Table of films that contain zirconium with their minimum direct gap and electron affinity

For 15 films that contain zirconium, the table gives minimum direct gap and electron affinity. Everything in it was computed with PBE in GPAW 26.7.0.

```
crystal          crystal structure                    film  minimum direct gap (eV)  electron affinity (eV)
ZrSnSe4(110)                  Imma                   8.2 Å                     0.40                   5.465
Zr3S2O4(100)                     –   7 Å, S at the surface                     1.39                   5.219
ZrTiS4(010)                 P2_1/m                   3.7 Å                     1.55                   4.916
BaZrS3(100)                   Pnma                  10.8 Å                     1.00                   4.758
ZrTiO4(100)                P-42_1m                   9.5 Å                     2.94                   4.493
Zr3HfO8(010)                  Immm                  10.4 Å                     2.67                   4.364
Zr3Ti2O10(100)                   –  9 Å, Ti at the surface                     1.69                   4.317
Zr2SnO6(010)                     –  8 Å, Sn at the surface                     1.79                   4.153
ZrSiN2O(010)                    Cc                   5.7 Å                     2.45                   3.778
ZrHf3O8(010)                  Immm                   6.9 Å                     3.87                   3.583
ZrTiPb2O6(010)                Amm2                  12.0 Å                     2.52                   2.866
ZrHfO4(010)                   Pmmn                   5.4 Å                     2.56                   2.299
BaSrZrHfO6(100)                I-4                   8.8 Å                     3.65                   2.194
Zr2Hf3O10(001)                   –  8 Å, Zr at the surface                     2.96                   2.115
Zr3Hf2O10(100)                   –  9 Å, Hf at the surface                     3.24                   2.022
```

Broadly, the crystals with a larger electron affinity are the ones with a smaller minimum direct gap, though there are exceptions. It doesn't hold for ZrTiO4(100) and ZrSiN2O(010). With 4.493 eV against 3.778 eV, ZrTiO4(100) has the larger electron affinity of the two, yet its minimum direct gap (2.94 eV) is larger than that of ZrSiN2O(010) (2.45 eV). ZrHf3O8(010) has the largest minimum direct gap in the table (3.87 eV), and ZrSnSe4(110) has the smallest minimum direct gap (0.40 eV). Split the table by whether the crystals contain oxygen: the 12 that do average 2.64 eV in minimum direct gap, the others 0.98 eV.